12 crystals of space group Pm-3m that contain nitrogen, formation energy, lattice parameter a and density of states near the Fermi level. All values calculated with PBE in GPAW 26.7.0.

| crystal | formation energy (eV/atom) | a (Å) | DOS within 0.2 eV of the Fermi level (states/eV per atom) |
|---|---|---|---|
| ZnCo3N | −0.07 | 3.75 | 0.86 |
| ZnNi3N | −0.12 | 3.76 | 0.67 |
| Cu3NF3 | −0.60 | 4.22 | 0.67 |
| Ca3TlN | −0.63 | 4.95 | 0.65 |
| TiNb3N4 | −1.18 | 4.38 | 0.49 |
| ZrNb3N4 | −1.18 | 4.45 | 0.46 |
| HfTi3N4 | −1.66 | 4.35 | 0.45 |
| Ta4CN3 | −0.80 | 4.43 | 0.43 |
| Zr3TiN4 | −1.70 | 4.52 | 0.40 |
| Zr3HfN4 | −1.74 | 4.58 | 0.33 |
| ZrHf3N4 | −1.70 | 4.56 | 0.32 |
| Hg3NF3 | −0.53 | 4.87 | 0.11 |

Ca3TlN has the largest lattice parameter a in the table (4.95 Å), ZnCo3N the smallest (3.75 Å). The table shows a tendency toward a smaller lattice parameter a in crystals with a higher density of states near the Fermi level. Ca3TlN and Ta4CN3 depart from this. The density of states near the Fermi level of Ca3TlN is higher (0.65 states/eV per atom against 0.43 states/eV per atom), but its lattice parameter a is larger (4.95 Å against 4.43 Å).